**Calculated band gaps of crystals of space group R-3 that contain oxygen**

Here are the calculated band gaps of 13 crystals of space group R-3 that contain oxygen. Method: G0W0@PBE, run in VASP. Geometries were taken from an earlier relaxation with PBE. The column with mean atomic mass needs no calculation. The formula fixes it.

| crystal | band gap (eV) | mean atomic mass (u) |
|---|---|---|
| LiNbO3 | 5.71 | 30 |
| LiBiO3 | 2.21 | 53 |
| MgGeO3 | 5.83 | 29 |
| Li2TaNbO6 | 4.03 | 38 |
| ZrMoH2O6 | 2.35 | 29 |
| MgSnB2O6 | 5.88 | 26 |
| Sc2AlBiO6 | 4.14 | 42 |
| WSO6 | 2.93 | 39 |
| CaSnB2O6 | 5.96 | 28 |
| MgSnO3 | 4.26 | 38 |
| Al2O3 | 8.32 | 20 |
| Li2NbBiO6 | 2.23 | 41 |
| MgSiO3 | 8.47 | 20 |

The band gap is largest for MgSiO3, with 8.47 eV, and smallest for LiBiO3, with 2.21 eV. In most cases, the crystal with the larger band gap has the lower mean atomic mass. The trend fails for Sc2AlBiO6 and ZrMoH2O6. Sc2AlBiO6 has the larger band gap of the two, 4.14 eV against 2.35 eV. Still, its mean atomic mass is higher, at 42 u against 29 u. The band gap goes down with each step down the group. The values are MgSiO3 8.47 eV, MgGeO3 5.83 eV, MgSnO3 4.26 eV.